We worked through 9 crystals of space group P6_3/mmc that contain sulfur in UPET, computing the maximum zone-centre phonon frequency without LO shift and volume per atom of each with PET-MAD-S 1.6, and the results went into the table below.

<table>
<tr><th>crystal</th><th>max. phonon at Γ, no LO shift (cm⁻¹)</th><th>volume per atom (Å³)</th></tr>
<tr><td>NaAuS</td><td>176.58</td><td>20.694</td></tr>
<tr><td>Zr2As2S</td><td>271.97</td><td>22.193</td></tr>
<tr><td>LiAuS</td><td>246.19</td><td>18.221</td></tr>
<tr><td>TaInS2</td><td>371.77</td><td>20.903</td></tr>
<tr><td>TaPbS2</td><td>370.65</td><td>22.060</td></tr>
<tr><td>BaZrS3</td><td>373.63</td><td>25.760</td></tr>
<tr><td>GaInS3</td><td>370.14</td><td>21.175</td></tr>
<tr><td>AlInS3</td><td>455.31</td><td>20.660</td></tr>
<tr><td>LiTaS2</td><td>581.49</td><td>18.873</td></tr>
</table>

For volume per atom, the range ran from 18.221 Å³ for LiAuS up to 25.760 Å³ for BaZrS3. Put side by side, maximum zone-centre phonon frequency without LO shift and volume per atom showed no clear relation for these crystals. With almost equal maximum zone-centre phonon frequencies without LO shift (371.77 cm⁻¹ for TaInS2, 373.63 cm⁻¹ for BaZrS3), the two still differed clearly in volume per atom, 20.903 Å³ against 25.760 Å³.